## Computed formation energy and lattice parameter a of crystals of space group Pm-3m

We ran mBEEF calculations in VASP on 6 crystals of space group Pm-3m, and the table shows the resulting formation energy and lattice parameter a. The mean atomic mass is included for reference and is fixed by the formula, not by any calculation.

```
crystal  formation energy (eV/atom)  mean atomic mass (u)  a (Å)
La3YO                       -1.2368                   104  5.173
La3ScO                      -1.2411                    96  5.100
La3GaO                      -1.4931                   100  4.987
La3InO                      -1.5791                   110  5.055
MgFe3O4                     -1.6142                    32  4.269
Mg3FeO4                     -2.5051                    24  4.226
```

The lattice parameter a ranges from 4.226 Å for Mg3FeO4 up to 5.173 Å for La3YO. Crystals with a larger lattice parameter a mostly have a higher formation energy as well, although the trend is not strict. One exception to this is La3InO, which has a larger lattice parameter a than La3GaO (5.055 Å against 4.987 Å), yet its formation energy of -1.5791 eV/atom is lower than the -1.4931 eV/atom of La3GaO.